**Crystals of three elements and their band gap, effective hole mass and effective electron mass**

The following table gives the band gap, effective hole mass and effective electron mass for 9 crystals of three elements. Every entry is the result of a WC calculation performed with SIESTA 5.4.2. Before these calculations, I relaxed the structures with a different method, r2SCAN.

\begin{tabular}{lrrrr}
\hline
crystal & structure & band gap (eV) & hole mass (mₑ) & electron mass (mₑ) \\
\hline
NbRhPb & half-Heusler & 0.75 & 0.42 & 0.20 \\
NbRhGe & half-Heusler & 0.64 & 0.40 & 0.20 \\
Ge3Sn9O16 & C222 & 1.31 & 1.25 & 0.26 \\
MgSnO3 & R-3 & 2.69 & 1.85 & 0.28 \\
B3SbAs2 & Imm2 & 0.90 & 0.23 & 0.28 \\
Al5BN6 & R3 & 4.55 & 0.69 & 0.35 \\
Na2GeO3 & Cmc2\_1 & 3.13 & 3.27 & 0.42 \\
HfWO5 & Pm & 1.47 & 2.32 & 0.98 \\
K3TaO8 & I-42m & 3.15 & 3.76 & 1.51 \\
\hline
\end{tabular}

There is a tendency, though not a strict one, for the band gap to increase with the effective electron mass. A counterexample: HfWO5 (effective electron mass 0.98 mₑ, band gap 1.47 eV) and Al5BN6 (effective electron mass 0.35 mₑ, band gap 4.55 eV). The effective electron mass of HfWO5 is larger, yet its band gap is smaller. The 5 crystals that contain oxygen have a mean effective electron mass of 0.69 mₑ, the others one of 0.26 mₑ.